Calculated band gap, surface energy and mean nearest-neighbour distance of films with (110) faces

The band gap, surface energy and mean nearest-neighbour distance of 16 films with (110) faces were calculated with r2SCAN. The program was VASP. The results are in the table.

```
crystal	crystal structure	film	band gap (eV)	surface energy (J/m²)	mean nearest-neighbour distance (Å)
SrSi2(110)	I4_1/amd	10.9 Å	0.00	0.73	2.6018
CaB6(110)	Pm-3m	8.8 Å	0.00	3.14	1.8493
ScNiSb(110)	half-Heusler	6.4 Å	0.00	1.52	2.5471
Cr2In(110)	I4/mmm	10.6 Å	0.00	1.51	2.3856
YPtBi(110)	half-Heusler	9.5 Å	0.00	1.10	2.8028
NbN(110)	I4_1md	5.1 Å	0.26	2.95	2.1149
BAs(110)	zinc blende	8.4 Å	0.70	1.60	2.0352
AlSb(110)	zinc blende	11.0 Å	0.82	0.66	2.6604
SiN2(110)	Pa-3	7.9 Å	0.83	4.75	1.5974
GaAs(110)	zinc blende	8.0 Å	1.29	0.71	2.4339
BeSiAs2(110)	I-42d	3.8 Å	1.52	0.79	2.2224
TlI(110)	CsCl type	14.9 Å	2.16	0.14	3.5772
GaCuSe2(110)	I-42d	4.0 Å	2.30	0.36	2.3405
Na2Se(110)	antifluorite	19.3 Å	2.53	0.40	2.8954
BeS(110)	zinc blende	10.3 Å	3.44	0.70	2.0628
RbBr(110)	CsCl type	17.3 Å	4.46	0.19	3.5512
```

Of all the crystals, SiN2(110) has the highest surface energy. It is 4.75 J/m². At the other end stands TlI(110), with 0.14 J/m². There is a trend. A higher surface energy tends to go with a smaller mean nearest-neighbour distance. The trend has exceptions. One is ScNiSb(110). Its surface energy is 1.52 J/m², above the 0.70 J/m² of BeS(110). But its mean nearest-neighbour distance, 2.5471 Å, is larger than the 2.0628 Å of BeS(110).